This section reports the degree of spin polarisation near the Fermi level and net spin moment per atom of 15 crystals of two elements. The values were computed at the SCAN level using VASP. Each crystal structure had first been relaxed using PBE. The column of mean atomic masses is derived from the formula, not from the calculations.

| crystal | structure | mean atomic mass (u) | degree of spin polarisation (%) | net moment per atom (μB) |
|---|---|---|---|---|
| Fe3Si | Pm-3n | 48.9 | 15.1 | 1.888 |
| Ni3Pt | Pmmm | 92.8 | 71.9 | 0.715 |
| Fe4C | Pm-3m | 47.1 | 58.4 | 2.076 |
| NiPt | R-3m | 126.9 | 8.3 | 0.590 |
| VO2 | rutile | 27.6 | 100.0 | 0.333 |
| FeNi | P3m1 | 57.3 | 66.4 | 1.713 |
| Mn3Fe5 | Im-3m | 55.5 | 40.3 | 1.873 |
| Ni5Pt | Pmmm | 81.4 | 71.2 | 0.734 |
| Fe5Pt3 | Im-3m | 108.1 | 72.4 | 2.107 |
| V3Ga | P6_3/mmc | 55.6 | 12.0 | 0.484 |
| NiPd | WC type | 82.6 | 76.2 | 0.611 |
| CoGe2 | CdI2 type | 68.1 | 43.6 | 0.301 |
| CrAs | Pnma | 63.5 | 59.2 | 1.469 |
| PrMg | CsCl type | 82.6 | 84.1 | 1.436 |
| CrSi | CsCl type | 40.0 | 76.2 | 0.959 |

The net spin moment per atom ranges from 0.301 μB for CoGe2 to 2.107 μB for Fe5Pt3. There is no discernible relation between the net spin moment per atom and the mean atomic mass in these data. With net spin moments per atom of 2.076 μB and 2.107 μB, Fe4C and Fe5Pt3 are close in net spin moment per atom. In mean atomic mass they are far apart, at 47.1 u and 108.1 u. Among the 5 entries that contain iron, the mean net spin moment per atom is 1.931 μB. Among the other entries, it is 0.763 μB.